Computed gap between filled and empty levels and defect formation energy of selected point defects in crystals that contain tin

For 12 point defects in crystals that contain tin, gap between filled and empty levels and defect formation energy were computed at the PBEsol level using ABINIT 10.8.3 and are summarized in the table.

| crystal | crystal structure | defect | gap between filled and empty levels (eV) | defect formation energy (eV) |
|---|---|---|---|---|
| SnO2 | P4_2/mnm | Li interstitial, cell of 25 atoms | 0.000 | -1.01 |
| Ge3Sn3N8 | R3 | O interstitial, cell of 29 atoms | 0.789 | -0.57 |
| Si14GeSn | P-42m | Cu interstitial, cell of 33 atoms | 0.000 | 1.21 |
| Si5GeSn2 | Pmm2 | H interstitial, cell of 33 atoms | 0.000 | 1.25 |
| SiGe3Sn2N8 | C2/m | Li interstitial, cell of 29 atoms | 0.000 | 1.37 |
| SiSn | Cm | Si interstitial, cell of 25 atoms | 0.025 | 2.09 |
| Si7Sn | I-42m | Si vacancy (site 2 of 3), cell of 31 atoms | 0.000 | 2.59 |
| SnS2 | Fd-3m | S-on-Sn antisite, cell of 24 atoms | 0.833 | 3.30 |
| SiGeSn2O8 | Immm | O vacancy (next to 1 Si and 2 Sn), cell of 23 atoms | 1.162 | 3.85 |
| SiGe2SnO8 | Immm | O vacancy (next to 1 Ge, 1 Si and 1 Sn), cell of 35 atoms | 1.770 | 4.42 |
| Rb2SnCl6 | Fm-3m | Cl-on-Sn antisite, cell of 36 atoms | 0.484 | 7.16 |
| CsRbSnCl6 | F-43m | Sn vacancy, cell of 35 atoms | 0.891 | 7.74 |

Averaged over the 3 crystals that contain oxygen, the gap between filled and empty levels is 0.977 eV. The other crystals average 0.336 eV. The data show a general trend of gap between filled and empty levels rising with defect formation energy. For the Si vacancy in Si7Sn and the O interstitial in Ge3Sn3N8 the trend does not hold: the Si vacancy in Si7Sn has the higher defect formation energy (2.59 eV, -0.57 eV for the O interstitial in Ge3Sn3N8), and its gap between filled and empty levels of 0.000 eV is smaller than the 0.789 eV of the O interstitial in Ge3Sn3N8. The defect energies refer to neutral defects, with atoms exchanged with the pure elements.